Electron affinity and mean nearest-neighbour distance for a set of films that contain sulfur

For 7 films that contain sulfur, the electron affinity and mean nearest-neighbour distance were calculated with PBE, using Quantum ESPRESSO, and the results are collected in the following table.

```
crystal         crystal structure                   film  electron affinity (eV)  mean nearest-neighbour distance (Å)
PbS(110)                rock salt                 10.6 Å                    4.26                               2.8734
Pb6SeS5(100)                 C2/m                 19.2 Å                    4.06                               2.8363
InCuSeS(11-20)                R3m                  6.0 Å                    4.53                               2.3599
CuInS2(110)                 I-42d                  3.9 Å                    4.07                               2.3221
PdPtS2(100)                  P2/m                 15.3 Å                    5.31                               2.3116
Rh2S3(0001)                  R-3c                 10.6 Å                    4.83                               2.2966
Ti3S2O4(001)                    –  7 Å, S at the surface                    5.74                               2.0192
```

- At one end of the range lies PbS(110), whose mean nearest-neighbour distance of 2.8734 Å is the largest in the table. At the other end lies Ti3S2O4(001), with 2.0192 Å.
- If the crystals are compared pairwise, the one with the larger electron affinity mostly has the smaller mean nearest-neighbour distance.
- If PbS(110) is compared with Pb6SeS5(100), the tendency is seen to be reversed. The electron affinity of PbS(110) (4.26 eV) is larger than that of Pb6SeS5(100) (4.06 eV), whereas its mean nearest-neighbour distance (2.8734 Å) is larger than that of Pb6SeS5(100) (2.8363 Å).